## Densities of states near the Fermi level for a set of crystals of two elements

Calculations with MN12-SX in VASP were carried out for 7 crystals of two elements. The table gives the resulting densities of states near the Fermi level. The structures used here are those obtained from a relaxation with r2SCAN. Unlike the other columns, the mean atomic mass is not obtained from the calculations but from the composition.

```
crystal   structure  mean atomic mass (u)  DOS within 0.2 eV of the Fermi level (states/eV per atom)
AlPt3    Cu3Au type                153.06                                                      0.499
Al3Ir5         Cmmm                130.26                                                      0.336
FeNi3    Cu3Au type                 57.98                                                      0.284
Al3Rh5         Cmmm                 74.44                                                      0.274
Al3Pt5         Cmmm                132.04                                                      0.233
CuAg         P4/mmm                 85.71                                                      0.230
Al3Au5         Cmmm                133.22                                                      0.184
```

AlPt3 shows the highest density of states near the Fermi level, 0.499 states/eV per atom, whereas Al3Au5 shows the lowest, 0.184 states/eV per atom. For these crystals, knowing the mean atomic mass gives little indication of the density of states near the Fermi level.